# Progress table: volume per atom and density of crystals that contain nickel

I have now computed volume per atom and density for 14 crystals that contain nickel with PBE, running the unnamed code, and the results are collected in the following table. I list the mean atomic mass for reference. It comes from the chemical formula, not from the calculations.

| crystal | structure | volume per atom (Å³) | density (g/cm³) | mean atomic mass (u) |
|---|---|---|---|---|
| Al7NiCu4 | Pmmm | 15.696 | 4.423 | 42 |
| Al2Ni | I4/mmm | 13.518 | 4.613 | 38 |
| CoNi2Si6 | I4/mmm | 13.111 | 4.853 | 38 |
| TiAlNi2 | Heusler | 12.824 | 6.223 | 48 |
| Ni4Si3Ge | P2_1 | 11.972 | 6.790 | 49 |
| NiMoSi | half-Heusler | 14.667 | 6.896 | 61 |
| CoNi2B3 | C2/m | 7.989 | 7.232 | 35 |
| Ni8Si3Ge5 | Pm | 13.156 | 7.233 | 57 |
| Al4Ni11Cu | Pm-3m | 11.473 | 7.391 | 51 |
| Lu2Ni3Si5 | Ibam | 14.695 | 7.531 | 67 |
| Fe2CoNi | Imm2 | 11.315 | 8.413 | 57 |
| MnFe4Ni11 | Cm | 11.269 | 8.509 | 58 |
| Ni6Cu2PdSn3 | P-3m1 | 13.719 | 9.499 | 78 |
| Ni3Cu3Ir2 | P2/c | 12.463 | 12.511 | 94 |

Ni3Cu3Ir2 comes out with the highest density in the table, 12.511 g/cm³, while the lowest density, 4.423 g/cm³, belongs to Al7NiCu4. I see a general tendency for a higher mean atomic mass to go with a higher density. The trend fails for Al7NiCu4 and CoNi2B3. Al7NiCu4 leads in mean atomic mass, 42 u to 35 u, and yet its density of 4.423 g/cm³ is lower than the 7.232 g/cm³ of CoNi2B3. Despite the heavier atoms of Al7NiCu4, its density is below that of CoNi2B3. I attribute this to the larger room each atom takes up in Al7NiCu4, with a volume per atom of 15.696 Å³ compared with 7.989 Å³, since density is mean atomic mass over volume per atom. The mean density differs between the two groups, at 5.662 g/cm³ for the 4 crystals that contain aluminium and 7.947 g/cm³ for all others.